# A table of distance to the site's neighbours and change in volume per atom for point defects in crystals that contain copper

This table gathers calculated values of distance to the site's neighbours and change in volume per atom for 13 point defects in crystals that contain copper. The calculations used CHGNet 0.3.0 and were run in the chgnet package.

```
crystal	crystal structure	defect	mean distance to neighbours (Å)	change in volume (%)
Cu2ZnSnSe4	I-4	Pb-doped, cell of 32 atoms	2.7923	1.0
MgCuSb	half-Heusler	Cd-doped, cell of 24 atoms	2.9322	4.1
GaCuS2	I-42d	Si-doped, cell of 32 atoms	2.1737	-0.7
CoCu2Ag	P3m1	25% Fe	2.6886	0.4
Sr2CuO3	Immm	25% Y	2.4887	-1.3
Li2CuO2	Immm	10% F	2.0585	1.2
CuPd	CsCl type	6.25% Pt	2.6925	0.9
ZnCu	CsCl type	12.5% Fe	2.5396	-0.5
CuS	P6_3/mmc	16.7% N	2.0573	-7.6
Ti2Al3Cu	Cm	5.56% Zn	2.7889	-0.2
CuAuSn8	C222	Li-doped, cell of 40 atoms	3.0128	1.6
MgCu2	R-3m	25% Fe, −1.5% biaxial strain in the (111) plane	2.4987	-0.4
Cu3Ag	P4/mmm	4.17% Au, −2% biaxial strain in the (001) plane	2.7260	1.5
```

At the two ends of the change in volume per atom range sit Cd-doped MgCuSb, with 4.1 %, and CuS with 16.7% N, with -7.6 %. Crystals with a larger change in volume per atom tend to have a larger distance to the site's neighbours as well. For Li2CuO2 with 10% F and ZnCu with 12.5% Fe the pattern is reversed: Li2CuO2 with 10% F leads in change in volume per atom (1.2 % against -0.5 %), yet its distance to the site's neighbours is smaller (2.0585 Å against 2.5396 Å).